**The degree of spin polarisation near the Fermi level, density of states near the Fermi level and net spin moment per atom of crystals that contain copper**

The table brings together 14 crystals that contain copper and their degree of spin polarisation near the Fermi level, density of states near the Fermi level and net spin moment per atom, every figure the result of a calculation with PBE, run in VASP.

```
crystal     structure  degree of spin polarisation (%)  DOS within 0.2 eV of the Fermi level (states/eV per atom)  net moment per atom (μB)
In2CuSnO6       P-6m2                            45.10                                                       0.18                     0.110
Zn2CdCuO4          Pm                            93.74                                                       0.29                     0.126
MgCuF4           Cmmm                           100.00                                                       0.55                     0.167
Al2CoCu           R3m                            46.77                                                       0.75                     0.244
Al2CoCuRu2       Cmmm                            21.56                                                       0.82                     0.255
Co2Cu4PtRu       P4mm                            27.98                                                       0.76                     0.278
AlCo2Cu        P4/mmm                            72.87                                                       1.25                     0.320
CdCu2O3         I-4m2                            41.95                                                       0.42                     0.325
CoCu2SiS4       I-42m                            66.54                                                       0.30                     0.374
CoCu2Au         F-43m                            78.17                                                       1.45                     0.423
Co2Cu3           R-3m                            61.37                                                       0.87                     0.627
CoCu           P4/nmm                            63.73                                                       0.84                     0.788
Co5Cu3          P-6m2                            60.76                                                       0.83                     1.010
Co3Ni2Cu        P-3m1                            69.19                                                       1.10                     1.013
```

On the whole, crystals with a larger net spin moment per atom also have a higher density of states near the Fermi level, though the rule is not strict. The comparison of CoCu2SiS4 with Al2CoCuRu2 goes against the trend. With 0.374 μB to 0.255 μB, CoCu2SiS4 has the larger net spin moment per atom, but with 0.30 states/eV per atom to 0.82 states/eV per atom, its density of states near the Fermi level is the lower of the two.